**Calculated mean nearest-neighbour distance, band gap and electron affinity for sheets that contain sulfur**

Here we look at 6 sheets that contain sulfur. The table shows their mean nearest-neighbour distance, band gap and electron affinity. We calculated these values with PBE+D3(BJ), using VASP.

| crystal | form | mean nearest-neighbour distance (Å) | band gap (eV) | electron affinity (eV) |
|---|---|---|---|---|
| WS2 | parallel, S over S | 2.409 | 1.7 | 3.817 |
| MoS2 | turned 180°, S over Mo | 2.400 | 1.2 | 4.191 |
| ZrHfS4 | single layer | 2.544 | 1.1 | 5.263 |
| HfS2 | 5 layers | 2.537 | 1.0 | 5.231 |
| Zr2HfSnS8 | 2 layers | 2.541 | 0.8 | 5.615 |
| Bi4Se5S | 2 layers | 2.886 | 0.5 | 5.076 |

Which crystal has the largest band gap? The answer is WS2, with 1.7 eV. The smallest band gap is found for Bi4Se5S, with 0.5 eV. Now compare the mean nearest-neighbour distance with the band gap. Crystals with a larger mean nearest-neighbour distance mostly have a smaller band gap. This is a tendency, not a strict rule. Take WS2 and MoS2 as a counterexample. Their mean nearest-neighbour distance values are 2.409 Å and 2.400 Å. Their band gap values are 1.7 eV and 1.2 eV. So WS2 has the larger mean nearest-neighbour distance, but its band gap is larger. WS2 and MoS2 make an instructive pair. The mean nearest-neighbour distance is 2.409 Å for WS2 and 2.400 Å for MoS2. The band gap, however, is 1.7 eV for WS2 and 1.2 eV for MoS2.